# Mean nearest-neighbour distance, surface energy, density of states near the Fermi level and work function of films with (0001) faces

Calculations with PBEsol, run in VASP 6.6.1, provide the mean nearest-neighbour distance, surface energy, density of states near the Fermi level and work function of the 14 films with (0001) faces in the table below.

| crystal | crystal structure | film | mean nearest-neighbour distance (Å) | surface energy (J/m²) | DOS within 0.2 eV of the Fermi level (states/eV per atom) | work function (eV) |
|---|---|---|---|---|---|---|
| Co(0001) | hcp | 17.8 Å | 2.41 | 2.520 | 0.87 | 5.1 |
| Cu(0001) | hcp | 16.5 Å | 2.52 | 1.594 | 0.34 | 4.9 |
| NbSi2(0001) | P6_422 | 17.5 Å | 2.57 | 2.531 | 0.60 | 4.1 |
| Ru3Mo(0001) | P6_3/mmc | 6.5 Å | 2.59 | 2.853 | 1.06 | 5.0 |
| TiW2(0001) | CdI2 type | 11.0 Å | 2.60 | 4.029 | 1.14 | 4.1 |
| Ir3W(0001) | P6_3/mmc | 11.0 Å | 2.64 | 2.951 | 0.67 | 5.5 |
| Li3Ag(0001) | P6_3/mmc | 11.6 Å | 2.73 | 0.717 | 0.51 | 3.5 |
| Ti3Pb(0001) | P6_3/mmc | 4.7 Å | 2.74 | 1.496 | 1.98 | 4.2 |
| Zr(0001) | P6/mmm | 5.2 Å | 2.87 | 2.246 | 1.52 | 3.8 |
| Sb(0001) | R-3m | 18.4 Å | 2.93 | 0.293 | 0.11 | 4.3 |
| Mg(0001) | hcp | 15.5 Å | 3.17 | 0.633 | 0.42 | 3.8 |
| NaBi3(0001) | P6_3/mmc | 11.2 Å | 3.34 | 0.339 | 0.65 | 3.7 |
| Pb(0001) | hcp | 17.5 Å | 3.42 | 0.353 | 0.51 | 3.8 |
| La(0001) | P6_3/mmc | 14.7 Å | 3.54 | 0.768 | 1.58 | 3.3 |

When we move to crystals whose mean nearest-neighbour distance is larger, the work function mostly becomes smaller. Ir3W(0001) runs against this tendency: its mean nearest-neighbour distance is larger than that of Cu(0001) (2.64 Å against 2.52 Å), yet its work function is larger (5.5 eV against 4.9 eV). Of all entries, Ir3W(0001) has the largest work function, at 5.5 eV, and La(0001) the smallest work function, at 3.3 eV. With 2.57 Å and 2.59 Å, NbSi2(0001) and Ru3Mo(0001) almost match in mean nearest-neighbour distance, yet they reach a work function of 4.1 eV and 5.0 eV.